The table below lists mean nearest-neighbour distance and density of states near the Fermi level for 8 crystals that contain titanium, all calculated with HISS in the unnamed plane-wave code.

| crystal | structure | mean nearest-neighbour distance (Å) | DOS within 0.2 eV of the Fermi level (states/eV per atom) |
|---|---|---|---|
| Ti2NbMoN2 | Imm2 | 2.0395 | 0.34 |
| TiB | I4_1/amd | 2.0887 | 0.30 |
| Ti3NO2 | P-3m1 | 2.0926 | 0.29 |
| Ti2VC3 | Immm | 2.0934 | 0.23 |
| Ti2V2SiGe | P4mm | 2.5290 | 0.37 |
| TiNbSi3Ge | C2 | 2.5352 | 0.18 |
| Ti3Zn2W | P4/mmm | 2.7166 | 0.51 |
| Ti3Al2W | P4/mmm | 2.7309 | 0.32 |

Knowing the mean nearest-neighbour distance here doesn't tell you much about the density of states near the Fermi level. With mean nearest-neighbour distance values of 2.7166 Å and 2.7309 Å, Ti3Zn2W and Ti3Al2W are almost level, yet their densities of states near the Fermi level differ clearly (0.51 states/eV per atom against 0.32 states/eV per atom). The density of states near the Fermi level runs from 0.18 states/eV per atom for TiNbSi3Ge up to 0.51 states/eV per atom for Ti3Zn2W.